**Crystals of three elements: calculated formation energy, mean nearest-neighbour distance and density**

Calculations with LDA in SIESTA provided the formation energy, mean nearest-neighbour distance and density of the 13 crystals of three elements listed here.

| crystal | formation energy (eV/atom) | mean nearest-neighbour distance (Å) | density (g/cm³) |
|---|---|---|---|
| Hf2Ti2N3 (R3m) | -2.07 | 2.14 | 10.194 |
| Sn2SbCl (P-6m2) | -0.41 | 3.06 | 5.670 |
| Ni2PdPt2 (Cm) | -0.01 | 2.58 | 15.793 |
| AgAuSn2 (Imm2) | -0.07 | 2.77 | 10.273 |
| Al6Ni2Ru (P-3m1) | -0.38 | 2.42 | 4.643 |
| In2NiCu (P2/m) | -0.11 | 2.58 | 8.643 |
| LiSi4Sn2 (Amm2) | 0.19 | 2.48 | 4.212 |
| SiSn3C4 (P3m1) | 0.79 | 1.99 | 6.264 |
| Li8NbO6 (R-3) | -2.33 | 1.90 | 3.236 |
| CsNa2Sb (Heusler) | -0.50 | 3.40 | 4.125 |
| As3Se2S (P-3m1) | 0.03 | 2.72 | 5.608 |
| CuAgBr2 (P3m1) | -0.42 | 2.45 | 5.706 |
| In2AgBi2 (I4mm) | 0.07 | 3.12 | 10.015 |

Among these crystals, the mean nearest-neighbour distance is largest for CsNa2Sb, at 3.40 Å, and smallest for Li8NbO6, at 1.90 Å. For these crystals, the mean nearest-neighbour distance and the formation energy appear unrelated.